Computed minimum direct gap and effective electron mass for a set of crystals of space group P4/nmm

Calculations with LDA in FLEUR MaX-R8.1 yielded the minimum direct gap and effective electron mass of 7 crystals of space group P4/nmm, which are listed below. These calculations were performed on structures relaxed earlier with rev-vdW-DF2. Unlike the other columns, the mean atomic mass is determined by the formula alone and is not a result of the calculations.

| crystal | minimum direct gap (eV) | electron mass (mₑ) | mean atomic mass (u) |
|---|---|---|---|
| BaSnO2 | 2.26 | 0.880 | 72.01 |
| ZnGeO2 | 2.03 | 0.492 | 42.50 |
| BaO | 3.31 | 0.404 | 76.66 |
| SrO | 3.11 | 0.363 | 51.81 |
| TlF | 2.74 | 0.345 | 111.69 |
| PbO | 2.13 | 0.322 | 111.60 |
| SnPbO2 | 1.60 | 0.305 | 89.48 |

- The effective electron mass is largest for BaSnO2 (0.880 mₑ) and smallest for SnPbO2 (0.305 mₑ).
- For most of the crystals, a larger effective electron mass goes together with a lower mean atomic mass.
- One departure from the trend involves TlF and SnPbO2: TlF has the larger effective electron mass of the two (0.345 mₑ versus 0.305 mₑ) but the higher mean atomic mass (111.69 u versus 89.48 u).